Below are 15 crystals with the rutile structure. The columns give their lattice parameter c, maximum zone-centre phonon frequency without LO shift and volume per atom. These values come from PBEsol calculations in VASP.

```
crystal	c (Å)	max. phonon at Γ, no LO shift (cm⁻¹)	volume per atom (Å³)
PbBr2	4.5154	149.3	37.40
CaBr2	4.3289	206.5	32.78
SnSe2	3.9846	204.2	27.45
SnS2	3.7771	359.6	23.25
SnF2	3.8008	351.6	18.90
OsS2	3.6767	520.1	17.13
Na2O	3.6362	347.6	16.54
CaF2	3.5496	429.2	15.75
HgH2	3.3482	1871.8	14.57
PdF2	3.4619	392.9	13.35
Mo2N	2.9162	662.1	12.16
ZnF2	3.1383	506.6	11.66
MoO2	3.1620	618.4	11.25
Li2O	3.0650	701.8	9.39
BeF2	2.5557	716.7	7.52
```

The lattice parameter c mostly falls as the maximum zone-centre phonon frequency without LO shift grows. A few crystals may break this pattern. OsS2 and PdF2 go against this tendency. OsS2 has the higher maximum zone-centre phonon frequency without LO shift, 520.1 cm⁻¹ against 392.9 cm⁻¹. Yet its lattice parameter c is larger, 3.6767 Å against 3.4619 Å. Of all crystals here, HgH2 has the highest maximum zone-centre phonon frequency without LO shift. Its value is 1871.8 cm⁻¹. The lowest maximum zone-centre phonon frequency without LO shift is that of PbBr2, at 149.3 cm⁻¹.